Computed outward shift of the neighbours, defect formation energy and maximum shift of a host atom for point defects in crystals that contain gallium

The table lists the outward shift of the neighbours, defect formation energy and maximum shift of a host atom of 11 point defects in crystals that contain gallium, calculated with MACE-MPA-0 in MACE.

| crystal | crystal structure | defect | mean outward shift of neighbours (Å) | defect formation energy (eV) | max. shift of a host atom (Å) |
|---|---|---|---|---|---|
| AlGaPN | Pmm2 | P-on-N antisite, cell of 32 atoms | 0.3 | 0.5 | 0.39 |
| Ga3In2As2P3 | Cm | In-on-Ga antisite (next to 1 As and 3 P), cell of 30 atoms | 0.1 | 0.3 | 0.14 |
| GaIn3As3P | Pmm2 | In-on-Ga antisite, cell of 32 atoms | 0.1 | 0.2 | 0.13 |
| Ga2In2AsP3 | Pmm2 | As-on-P antisite (site 2 of 2), cell of 32 atoms | 0.1 | 0.1 | 0.09 |
| Ga4Sb2AsP | P3m1 | Ga-on-P antisite, cell of 32 atoms | 0.0 | 1.0 | 0.06 |
| Hf5Ga3 | P6_3/mcm | Hf-on-Ga antisite, cell of 32 atoms | 0.0 | 3.0 | 0.21 |
| Hf4AlGaN2 | P-6m2 | Ga-on-Al antisite, cell of 32 atoms | 0.0 | −0.1 | 0.02 |
| Ga5Sb2AsP2 | Cm | Ga-on-Sb antisite (site 2 of 2), cell of 30 atoms | −0.2 | 0.7 | 0.23 |
| Ga2In3As4P | R3m | As vacancy (site 2 of 4), cell of 29 atoms | −0.2 | 2.6 | 0.61 |
| Al2Ga3InSb6 | P3m1 | Ga vacancy (site 2 of 3), cell of 35 atoms | −0.3 | 1.6 | 0.35 |
| Ga2AsP | P3m1 | As vacancy, cell of 35 atoms | −0.4 | 2.6 | 0.51 |

The maximum shift of a host atom was largest for the As vacancy in Ga2In3As4P, with 0.61 Å, and smallest for the Ga-on-Al antisite in Hf4AlGaN2, with 0.02 Å. Where the maximum shift of a host atom was larger, the defect formation energy was usually higher too. The P-on-N antisite in AlGaPN (maximum shift of a host atom 0.39 Å, defect formation energy 0.5 eV) and the Hf-on-Ga antisite in Hf5Ga3 (maximum shift of a host atom 0.21 Å, defect formation energy 3.0 eV) did not fit: the crystal with the larger maximum shift of a host atom had the lower defect formation energy.

Each defect was neutral. Its energy was referenced to the pure elements, with which atoms were exchanged.